Computed values of refractive index, volume per atom and birefringence for crystals that contain yttrium

VASP calculations with PBEsol provided the refractive index, volume per atom and birefringence of the 9 crystals that contain yttrium in the table.

\begin{tabular}{lrrrr}
\hline
crystal & structure & long-wavelength refractive index & volume per atom (Å³) & birefringence, extraordinary less ordinary index \\
\hline
YTlS2 & P6\_3/mmc & 2.76 & 25.00 & 0.14 \\
YPS4 & I-4 & 2.70 & 22.06 & -0.22 \\
Y2CN2O2 & P-3m1 & 2.03 & 13.66 & 0.32 \\
YInO3 & R32 & 2.12 & 13.61 & -0.07 \\
LuYV2O8 & I-4m2 & 2.10 & 12.92 & 0.20 \\
Y2Hf2O7 & Fd-3m & 2.14 & 12.73 & 0.00 \\
Li2LuYF8 & I-4 & 1.54 & 11.65 & 0.03 \\
YAlO3 & I4/mcm & 2.09 & 9.99 & 0.11 \\
LaYH6O6 & P-6 & 1.87 & 9.10 & 0.07 \\
\hline
\end{tabular}

The largest and smallest values of the volume per atom are those of YTlS2 (25.00 Å³) and LaYH6O6 (9.10 Å³). In general, the volume per atom is larger where the refractive index is higher.

Contrary to this tendency, the volume per atom of Y2Hf2O7 (12.73 Å³) is smaller than that of Y2CN2O2 (13.66 Å³), even though the refractive index of Y2Hf2O7 (2.14) is higher than that of Y2CN2O2 (2.03). For the 6 crystals that contain oxygen, the volume per atom averages 12.00 Å³. The remaining crystals average 19.57 Å³. Some of the crystals considered exist only on paper, and calculations of this type do not show whether all of them can be produced.